Crystals of space group P-3m1: Young's modulus, longitudinal speed of sound and elastic constant C33

Here we look at 12 crystals of space group P-3m1. The table shows their Young's modulus, longitudinal speed of sound and elastic constant C33. We calculated these values with PBE, using VASP.

| crystal | Young's modulus (GPa) | longitudinal speed of sound (km/s) | C33 (GPa) |
|---|---|---|---|
| YSc2N3 | 328 | 8.7 | 382.0 |
| Sc2InN3 | 285 | 7.7 | 364.6 |
| HfTi2N3 | 421 | 7.6 | 459.2 |
| ScGaInN3 | 247 | 6.9 | 381.8 |
| BaSr2TiSn2O9 | 224 | 6.7 | 267.4 |
| Ru2W | 225 | 5.3 | 504.1 |
| ScGaAu2O4 | 126 | 4.8 | 374.2 |
| Mg2PbSe3 | 80 | 4.1 | 100.8 |
| CdPb2S3 | 59 | 3.6 | 87.6 |
| Rb2SnF6 | 25 | 2.9 | 31.4 |
| CsTlI2 | 12 | 1.9 | 18.3 |
| CsAu3O2 | 6 | 1.3 | 9.9 |

Now compare the longitudinal speed of sound with the Young's modulus. Crystals with a higher longitudinal speed of sound mostly have a higher Young's modulus as well. This is a tendency, not a strict rule. Here is one exception. The longitudinal speed of sound of YSc2N3 is 8.7 km/s, and that of HfTi2N3 is 7.6 km/s. So YSc2N3 has the higher longitudinal speed of sound. But the Young's modulus of YSc2N3 is lower: 328 GPa, compared with 421 GPa for HfTi2N3. Take the 4 crystals that contain nitrogen. Their Young's modulus averages 320 GPa. The other crystals average 95 GPa.